Calculated minimum direct gap and electron affinity for films with (110) faces

This page collects calculated minimum direct gap and electron affinity for 14 films with (110) faces. The calculations used HSE06 in VASP. All calculations start from structures relaxed with PBE.

| crystal | crystal structure | film | minimum direct gap (eV) | electron affinity (eV) |
|---|---|---|---|---|
| KCl(110) | rock salt | 20.3 Å | 5.564 | 1.2 |
| ScAlN2(110) | P4/mmm | 6.5 Å | 2.248 | 2.0 |
| SiC(110) | zinc blende | 6.2 Å, H-capped | 3.448 | 2.4 |
| YScN2(110) | P4/mmm | 7.1 Å | 1.158 | 2.6 |
| RbKAu2(110) | Heusler | 11.6 Å | 0.915 | 2.6 |
| Si(110) | diamond | 13.6 Å, H-capped | 1.580 | 3.5 |
| RbNaTiF6(110) | F-43m | 9.0 Å | 6.328 | 3.6 |
| GaN(110) | zinc blende | 8.0 Å | 2.699 | 3.9 |
| InAs(110) | zinc blende | 10.9 Å | 1.179 | 4.1 |
| AlP(110) | – | 8 Å, P at the surface | 2.568 | 4.1 |
| AgCl(110) | rock salt | 11.9 Å | 2.566 | 4.2 |
| ZnGeP2(110) | I-42d | 7.8 Å | 1.797 | 4.4 |
| GeSe2(110) | I-42d | 15.0 Å | 2.346 | 4.5 |
| AlSb(110) | zinc blende | 6.6 Å | 1.024 | 4.8 |

The electron affinity ranges from 1.2 eV for KCl(110) to 4.8 eV for AlSb(110). Sorting by minimum direct gap does not bring any clear order into the electron affinity. Compare YScN2(110) and InAs(110). The minimum direct gap is almost equal (1.158 eV and 1.179 eV). The electron affinity is clearly different (2.6 eV and 4.1 eV).